For 7 films that contain vanadium, the table lists the work function, surface energy, net spin moment per atom and mean nearest-neighbour distance as computed with r2SCAN. I ran all calculations in the unnamed code.

| crystal | crystal structure | film | work function (eV) | surface energy (J/m²) | net moment per atom (μB) | mean nearest-neighbour distance (Å) |
|---|---|---|---|---|---|---|
| HfVO4(010) | Cmmm | 13.2 Å | 5.3 | 0.84 | 0.17 | 1.921 |
| VPt3(111) | Cu3Au type | 11.3 Å | 5.1 | 1.93 | 0.28 | 2.676 |
| VO2(101) | P4_2/mnm | 7.2 Å | 5.1 | 1.05 | 0.33 | 1.754 |
| Nb2VWO8(010) | Cmm2 | 6.8 Å | 4.9 | 1.04 | 0.25 | 1.929 |
| CaVO3(100) | Pnma | 8.0 Å | 4.1 | 1.02 | 0.20 | 1.926 |
| TiVGe4(110) | F222 | 8.5 Å | 4.0 | 1.49 | 0.20 | 2.529 |
| Sr2VO4(001) | I4/mmm | 18.8 Å | 2.0 | 0.73 | 0.14 | 2.107 |

As a rule, though not without exceptions, the crystals with a higher surface energy are also those whose net spin moment per atom is larger. Compare TiVGe4(110) and Nb2VWO8(010). The surface energy of TiVGe4(110) is higher (1.49 J/m² against 1.04 J/m²), but its net spin moment per atom is smaller (0.20 μB against 0.25 μB), contrary to the tendency.

I find a similar surface energy for VO2(101) and Nb2VWO8(010), 1.05 J/m² against 1.04 J/m², while the net spin moment per atom separates them clearly, 0.33 μB against 0.25 μB. I find the largest net spin moment per atom for VO2(101) and the smallest for Sr2VO4(001), at 0.33 μB and 0.14 μB respectively.